Computed values for crystals of space group P3m1 that contain oxygen: band gaps

The table below lists the calculated band gaps of 8 crystals of space group P3m1 that contain oxygen, obtained with optB86b-vdW in VASP 6.6.1. Before these calculations, all structures were relaxed with PBEsol. Only the mean atomic mass is not computed here. It is fixed by the formula of each crystal.

```
crystal,mean atomic mass (u),band gap (eV)
ZnHgO2,74,0.000
Zn2SnO3,50,0.000
WMoTeO9,46,1.380
ZnGeO2,43,0.219
Zn2GeO3,42,0.471
ZnCuO2,40,0.000
FeCoO2,37,0.000
MgZn2O3,34,1.337
```

No obvious connection between the mean atomic mass and the band gap emerges from these values.